## Summary of volume per atom and formation energy for crystals that contain molybdenum

Below are the volume per atom and formation energy of 13 crystals that contain molybdenum. All values were calculated with PBE in GPAW.

```
crystal             volume per atom (Å³)  formation energy (eV/atom)
NaMo3Se3 (P6_3/m)                  21.71                     -0.6466
TaMo2Si6 (C222)                    13.95                     -0.4514
Al5CuMo2 (P4/mmm)                  14.82                     -0.2683
Ti2WMoSi8 (C222)                   13.91                     -0.4594
Ni2Mo (P6_3/mmc)                   12.26                     -0.0077
Mo10Si3Ge3 (Fmm2)                  14.79                     -0.2711
HfWMo2N4 (P2/m)                    10.53                     -0.6014
MoPb2 (I4/mmm)                     22.52                      0.6217
Nb2Mo2Si7Ge (P4mm)                 14.40                     -0.4352
TiMoSi4 (Cmme)                     13.94                     -0.4426
CrMoO6 (P4mm)                      14.90                     -1.6695
TiMo3 (Pm-3n)                      16.00                      0.0039
TiMo2C3 (P-6m2)                    10.49                     -0.1917
```

The volume per atom and the formation energy did not appear to be related in any clear way here. At the top of the range in formation energy stood MoPb2 with 0.6217 eV/atom, and at the bottom CrMoO6 with -1.6695 eV/atom.